# Calculated density of states near the Fermi level and formation energy of crystals that contain tantalum

The values in the table come from PBEsol calculations in GPAW and give the density of states near the Fermi level and formation energy of 13 crystals that contain tantalum. The mean atomic mass in the table is not a result of the calculations but follows from the formula.

```json
[
  {"crystal": "MgTaO3", "structure": "cubic perovskite", "mean atomic mass (u)": 50.65, "DOS within 0.2 eV of the Fermi level (states/eV per atom)": 0.30, "formation energy (eV/atom)": -2.2873},
  {"crystal": "TaNbMoP3", "structure": "P-6", "mean atomic mass (u)": 77.12, "DOS within 0.2 eV of the Fermi level (states/eV per atom)": 0.42, "formation energy (eV/atom)": -0.9554},
  {"crystal": "Ta6CN2", "structure": "P312", "mean atomic mass (u)": 125.08, "DOS within 0.2 eV of the Fermi level (states/eV per atom)": 0.30, "formation energy (eV/atom)": -0.9325},
  {"crystal": "Hf2Ta3C5", "structure": "R-3m", "mean atomic mass (u)": 95.99, "DOS within 0.2 eV of the Fermi level (states/eV per atom)": 0.26, "formation energy (eV/atom)": -0.8184},
  {"crystal": "Ta3GeN", "structure": "Cmcm", "mean atomic mass (u)": 125.90, "DOS within 0.2 eV of the Fermi level (states/eV per atom)": 0.44, "formation energy (eV/atom)": -0.7382},
  {"crystal": "Zr2TaC2", "structure": "P6_3/mmc", "mean atomic mass (u)": 77.48, "DOS within 0.2 eV of the Fermi level (states/eV per atom)": 0.43, "formation energy (eV/atom)": -0.6919},
  {"crystal": "Ta3NbC4", "structure": "Cmmm", "mean atomic mass (u)": 85.47, "DOS within 0.2 eV of the Fermi level (states/eV per atom)": 0.32, "formation energy (eV/atom)": -0.6707},
  {"crystal": "TaVC2", "structure": "I4_1/amd", "mean atomic mass (u)": 63.98, "DOS within 0.2 eV of the Fermi level (states/eV per atom)": 0.49, "formation energy (eV/atom)": -0.5327},
  {"crystal": "TaWN2", "structure": "P4/mmm", "mean atomic mass (u)": 98.20, "DOS within 0.2 eV of the Fermi level (states/eV per atom)": 0.48, "formation energy (eV/atom)": -0.4856},
  {"crystal": "TiTaCo5Ru", "structure": "Pmm2", "mean atomic mass (u)": 78.07, "DOS within 0.2 eV of the Fermi level (states/eV per atom)": 1.17, "formation energy (eV/atom)": -0.2554},
  {"crystal": "TaAlCo", "structure": "Cmmm", "mean atomic mass (u)": 88.95, "DOS within 0.2 eV of the Fermi level (states/eV per atom)": 0.79, "formation energy (eV/atom)": -0.2060},
  {"crystal": "TaCr", "structure": "Cmmm", "mean atomic mass (u)": 116.47, "DOS within 0.2 eV of the Fermi level (states/eV per atom)": 0.84, "formation energy (eV/atom)": 0.1499},
  {"crystal": "YZrTaV", "structure": "Pmm2", "mean atomic mass (u)": 103.01, "DOS within 0.2 eV of the Fermi level (states/eV per atom)": 1.08, "formation energy (eV/atom)": 0.4565}
]
```

The table shows a general tendency for the density of states near the Fermi level to increase along with the formation energy, although not in every case. Hf2Ta3C5 and TaNbMoP3 go against this tendency: Hf2Ta3C5 has the higher formation energy (−0.8184 eV/atom against −0.9554 eV/atom), yet its density of states near the Fermi level is lower (0.26 states/eV per atom against 0.42 states/eV per atom). Another exception appears with Ta3NbC4 and Ta3GeN. The formation energy of Ta3NbC4 is higher, −0.6707 eV/atom compared with −0.7382 eV/atom for Ta3GeN, but its density of states near the Fermi level (0.32 states/eV per atom) is lower than that of Ta3GeN (0.44 states/eV per atom). YZrTaV has the highest formation energy in the table, 0.4565 eV/atom, and MgTaO3 has the lowest, −2.2873 eV/atom.